Crystals of space group P-6m2: density and formation energy from calculation

Using the unnamed code, the density and formation energy of the 8 crystals of space group P-6m2 collected in this table were computed with PBEsol.

| crystal | density (g/cm³) | formation energy (eV/atom) |
|---|---|---|
| Pt6RhIr | 20.55 | 0.10 |
| InAu4 | 16.62 | 0.02 |
| InAg4 | 10.13 | 0.03 |
| InCu4 | 8.92 | 0.24 |
| Ta2GeSn | 8.68 | 1.23 |
| ZrCo6Si3Ge3 | 7.78 | −0.51 |
| LiIn2TlC2 | 7.32 | 0.38 |
| Y2MnNiO6 | 5.36 | −2.44 |

No clear relation between the formation energy and the density is apparent in this table. The series InCu4 8.92 g/cm³, InAg4 10.13 g/cm³, InAu4 16.62 g/cm³ shows a steady rise of the density as one element is exchanged for those below it in its group.